The table lists the surface energy, minimum direct gap and mean nearest-neighbour distance of 11 films with (11-20) faces that contain nitrogen. All values were calculated with r2SCAN in the unnamed plane-wave code.

| crystal | crystal structure | film | surface energy (J/m²) | minimum direct gap (eV) | mean nearest-neighbour distance (Å) |
|---|---|---|---|---|---|
| Y3In2N5(11-20) | R-3m | 5.2 Å | 2.3 | 0.34 | 2.190 |
| ScInN2(11-20) | R-3m | 8.2 Å | 2.4 | 0.30 | 2.183 |
| YScInN3(11-20) | P3m1 | 6.7 Å | 2.1 | 1.22 | 2.142 |
| Y2GaInN4(11-20) | R-3m | 8.4 Å | 1.9 | 1.13 | 2.127 |
| GaAgBrN(11-20) | R3m | 6.6 Å | 0.5 | 1.20 | 2.120 |
| Mg3N2(11-20) | R-3c | 8.1 Å | 1.7 | 0.76 | 2.038 |
| Al4PN3(11-20) | P3m1 | 8.2 Å | 1.0 | 1.40 | 1.901 |
| Al2InN3(11-20) | P3m1 | 9.8 Å | 1.7 | 1.51 | 1.889 |
| InBPN(11-20) | P3m1 | 5.1 Å | 0.8 | 0.91 | 1.738 |
| AlBN2(11-20) | P3m1 | 5.7 Å | 0.2 | 3.00 | 1.576 |
| BN(11-20) | wurtzite | 12.8 Å | 2.4 | 4.90 | 1.520 |

The largest minimum direct gap in the table is that of BN(11-20), 4.90 eV. The smallest is that of ScInN2(11-20), 0.30 eV. In general, a larger minimum direct gap goes with a smaller mean nearest-neighbour distance, with some exceptions. An exception is YScInN3(11-20). Its minimum direct gap is larger than that of Mg3N2(11-20) (1.22 eV against 0.76 eV), but its mean nearest-neighbour distance is larger: 2.142 Å against 2.038 Å. For the 3 crystals that contain boron, the mean minimum direct gap is 2.94 eV, against 0.98 eV for the rest.